### Values of change in volume per atom and distance to the site's neighbours for a set of point defects in crystals that contain lanthanum

Here we have 12 point defects in crystals that contain lanthanum. For each one the table gives the change in volume per atom and distance to the site's neighbours. These are calculated values, from PBE runs in the unnamed plane-wave code.

| crystal | crystal structure | defect | change in volume (%) | mean distance to neighbours (Å) |
|---|---|---|---|---|
| LaCuO2 | R-3m | P-doped, cell of 32 atoms | 0.76 | 2.12 |
| NaLaO2 | I4_1/amd | Ca-doped, cell of 32 atoms | 1.62 | 2.33 |
| LaZn | CsCl type | Zr-doped, cell of 32 atoms | -2.20 | 3.00 |
| Cs3La3Si2I4 | Cc | Hf-doped, cell of 24 atoms | -3.51 | 2.60 |
| La5Pb3 | P6_3/mcm | Sr-doped, cell of 32 atoms | 0.51 | 3.52 |
| La4BiSb | I4mm | As-doped, cell of 30 atoms | -1.20 | 3.30 |
| La3GdPt4Bi4 | P-43m | Ga-doped, cell of 24 atoms | 1.80 | 3.11 |
| La2LuYO6 | Pm | N-doped, cell of 40 atoms | 0.26 | 2.63 |
| La4BiSb3 | Pm-3m | Te-doped, cell of 32 atoms | -0.27 | 3.30 |
| LaNbInC | P6_3mc | 12.5% Al | -0.81 | 3.43 |
| La3Sn4 | Cmcm | Ga-doped, cell of 28 atoms | -0.86 | 3.27 |
| La7Ni3 | P6_3mc | 16.7% Pd | 1.38 | 3.03 |

Look at the change in volume per atom and distance to the site's neighbours columns side by side. No clear trend appears in this set. For Sr-doped La5Pb3 the distance to the site's neighbours is 3.52 Å. No crystal in the table goes above that. For P-doped LaCuO2 it is 2.12 Å, and none goes below. Look at the 3 crystals that contain oxygen. On average their distance to the site's neighbours is 2.36 Å. For all the others it is 3.17 Å.